## Computed density, mean nearest-neighbour distance and density of states near the Fermi level of selected crystals of space group P4mm

Calculations were carried out with SIESTA 5.4.2 at the PW91 level for 8 crystals of space group P4mm. The density, mean nearest-neighbour distance and density of states near the Fermi level obtained are listed below. Unlike the other quantities, the mean atomic mass follows from the composition alone and was not obtained from the calculations.

| crystal | mean atomic mass (u) | density (g/cm³) | mean nearest-neighbour distance (Å) | DOS within 0.2 eV of the Fermi level (states/eV per atom) |
|---|---|---|---|---|
| NaTiO3 | 24 | 2.92 | 1.9767 | 0.6 |
| KTiO3 | 27 | 2.94 | 2.0324 | 0.5 |
| InAg2SbO5 | 59 | 6.38 | 2.1838 | 0.6 |
| ZnCrFeNi | 58 | 7.45 | 2.5194 | 0.9 |
| CrFeNiCu | 58 | 8.32 | 2.4718 | 1.1 |
| HfV2WN2 | 82 | 11.43 | 2.1187 | 0.6 |
| HfNb2WN2 | 96 | 11.81 | 2.2179 | 0.8 |
| HfWMo2N2 | 97 | 12.67 | 2.1875 | 0.4 |

A tendency is observed for the density of states near the Fermi level to be higher where the mean nearest-neighbour distance is larger. A departure from this tendency is seen for HfWMo2N2 and NaTiO3. Although the mean nearest-neighbour distance of HfWMo2N2 (2.1875 Å) is larger than that of NaTiO3 (1.9767 Å), its density of states near the Fermi level is lower, at 0.4 states/eV per atom against 0.6 states/eV per atom. The mean nearest-neighbour distance ranges from 1.9767 Å for NaTiO3 to 2.5194 Å for ZnCrFeNi.